## Distance to the site's neighbours and density of states near the Fermi level of point defects in crystals that contain germanium

The table below lists distance to the site's neighbours and density of states near the Fermi level for 8 point defects in crystals that contain germanium. All values were calculated with PBEsol in SIESTA.

```
crystal	crystal structure	defect	mean distance to neighbours (Å)	DOS within 0.4 eV of the Fermi level (states/eV per atom)
Si3Ge2Sn5	R3m	20% Tl	3.03	0.37
Ti2SiGe	Cmmm	25% Nb	2.82	0.59
Cr3Ge	Pm-3n	16.7% V	2.66	0.68
Si3Ge	C2	12.5% Sb	2.63	0.20
LaRhGe3	I4mm	16.7% Sb	2.55	0.33
Ge7C	P3m1	14.3% Ga	2.45	0.20
ZnGeH6	R-3	Sb-doped, cell of 32 atoms	1.88	0.13
Ge3C2	Cm	25% B	1.78	0.11
```

The density of states near the Fermi level of Cr3Ge with 16.7% V is the highest here, 0.68 states/eV per atom. The density of states near the Fermi level of Ge3C2 with 25% B is the lowest, 0.11 states/eV per atom. Crystals with a higher density of states near the Fermi level mostly have a larger distance to the site's neighbours as well. It is a tendency, not a strict rule. Against this, Cr3Ge with 16.7% V has a higher density of states near the Fermi level than Si3Ge2Sn5 with 20% Tl (0.68 states/eV per atom against 0.37 states/eV per atom). Its distance to the site's neighbours, 2.66 Å, is smaller than that of Si3Ge2Sn5 with 20% Tl, 3.03 Å.